### Calculated transverse speed of sound and Young's modulus of crystals that contain silver

I used UPET 0.3.1 with PET-OMAD-S to calculate the transverse speed of sound and Young's modulus of 7 crystals that contain silver, and the table lists the results.

```
crystal      structure  transverse speed of sound (km/s)  Young's modulus (GPa)
In3Ag3Te5Se         Cm                              1.69                  57.40
AlCuAgPt        P4/mmm                              2.22                 149.86
InCuAg2          P-6m2                              1.83                  86.49
InAg3Au3Sn       P-6m2                              1.24                  57.08
LiAg7            Fm-3m                              1.94                  97.61
Ag5PdSn2          Pmm2                              1.77                  88.65
Nb3Ag             P2/m                              2.13                 115.47
```

Where one crystal has a higher Young's modulus than another, its transverse speed of sound is in most cases higher too. Compared with InCuAg2, Ag5PdSn2 has a higher Young's modulus, 88.65 GPa against 86.49 GPa. Its transverse speed of sound, however, is lower: 1.77 km/s for Ag5PdSn2 and 1.83 km/s for InCuAg2. In3Ag3Te5Se and InAg3Au3Sn have nearly the same Young's modulus (57.40 GPa and 57.08 GPa), yet their transverse speeds of sound differ clearly: 1.69 km/s against 1.24 km/s.